Table of density, mean nearest-neighbour distance and formation energy for crystals of space group P4/mmm that contain aluminium

For 9 crystals of space group P4/mmm that contain aluminium, the density, mean nearest-neighbour distance and formation energy were calculated with PET-MAD-S 1.6 using UPET, and the results are collected in the following table. While the other quantities were calculated, the mean atomic mass is obtained simply from the formula.

| crystal | density (g/cm³) | mean nearest-neighbour distance (Å) | mean atomic mass (u) | formation energy (eV/atom) |
|---|---|---|---|---|
| ZnAl | 4.894 | 2.645 | 46 | 0.108 |
| TaAl3 | 6.662 | 2.799 | 65 | -0.116 |
| Al5CuW2 | 8.101 | 2.664 | 71 | -0.157 |
| TiTaAl6 | 5.195 | 2.706 | 49 | -0.408 |
| TaNbAl6 | 5.766 | 2.714 | 54 | -0.426 |
| NbAlRu2 | 9.086 | 2.669 | 81 | -0.634 |
| TiAlRu2 | 8.250 | 2.625 | 69 | -0.803 |
| GaAlN2 | 5.875 | 2.064 | 31 | -0.824 |
| Sc2AlGaP4 | 3.554 | 2.597 | 39 | -0.851 |

The highest density in the table belongs to NbAlRu2 (9.086 g/cm³), while Sc2AlGaP4 has the lowest (3.554 g/cm³). A higher density usually goes together with a higher mean atomic mass in this table. Not every pair follows this rule. With 5.875 g/cm³ against 4.894 g/cm³, GaAlN2 has a higher density than ZnAl, but its mean atomic mass is lower: 31 u compared with 46 u. Although its atoms are heavier, ZnAl is the less dense of the two because they take up more room, with a volume per atom of 15.670 Å³ compared with 8.813 Å³ for GaAlN2. Although TaNbAl6 and GaAlN2 are almost equal in density, at 5.766 g/cm³ and 5.875 g/cm³, their mean atomic mass differs markedly: 54 u against 31 u.